**Calculated net spin moments per atom for crystals that contain gallium**

I ran r2SCAN calculations in VASP 6.6.1 for 10 crystals that contain gallium, and the table collects the resulting net spin moments per atom. I used crystal structures that had already been relaxed with PBE+U. The mean atomic mass in the table follows from the formula alone, not from any calculation.

<table>
<tr><th>crystal</th><th>structure</th><th>mean atomic mass (u)</th><th>net moment per atom (μB)</th></tr>
<tr><td>MnGaNiO4</td><td>Imma</td><td>35.34</td><td>0.857</td></tr>
<tr><td>Sr2MnGa2O6</td><td>Cmce</td><td>42.33</td><td>0.453</td></tr>
<tr><td>SrGaFeO4</td><td>Pnma</td><td>39.60</td><td>0.000</td></tr>
<tr><td>RbGaCoF6</td><td>Imma</td><td>36.46</td><td>0.000</td></tr>
<tr><td>GaFeNiO4</td><td>Imma</td><td>35.47</td><td>0.429</td></tr>
<tr><td>LiGaNiF6</td><td>P-31c</td><td>27.70</td><td>0.222</td></tr>
<tr><td>GaNi2SbO6</td><td>R3</td><td>40.49</td><td>0.000</td></tr>
<tr><td>Na4GaFeO5</td><td>Cmcm</td><td>27.05</td><td>0.000</td></tr>
<tr><td>GaIn2Co3O9</td><td>Cmcm</td><td>41.34</td><td>0.001</td></tr>
<tr><td>Mg4GaFeO7</td><td>P6_3/mmc</td><td>25.75</td><td>0.385</td></tr>
</table>

In this table I find no clear connection between the mean atomic mass and the net spin moment per atom. Nearly equal mean atomic masses need not mean similar net spin moments per atom. MnGaNiO4 has 35.34 u and 0.857 μB, GaFeNiO4 has 35.47 u and 0.429 μB.